## Comparison of crystals of three elements by Fermi velocity and volume per atom

All values below come from LDA calculations in VASP and give the Fermi velocity and volume per atom of 6 crystals of three elements.

```
crystal            mean Fermi velocity (×10⁵ m/s)  volume per atom (Å³)
MgGeSb2 (R3m)                                 3.9                 30.94
TiVSi2 (Pmm2)                                 4.5                 13.40
TiMoSi2 (Pmm2)                                5.2                 14.05
NiPtSe2 (R3m)                                 5.8                 17.23
AuHgPd2 (Heusler)                             8.1                 16.02
Li2AgSn (F-43m)                              10.4                 16.32
```

The largest volume per atom belongs to MgGeSb2 (30.94 Å³), the smallest to TiVSi2 (13.40 Å³). Knowing the Fermi velocity of a crystal here says little about its volume per atom. Calculations with LDA usually underestimate volumes slightly. The densities are then slightly too high.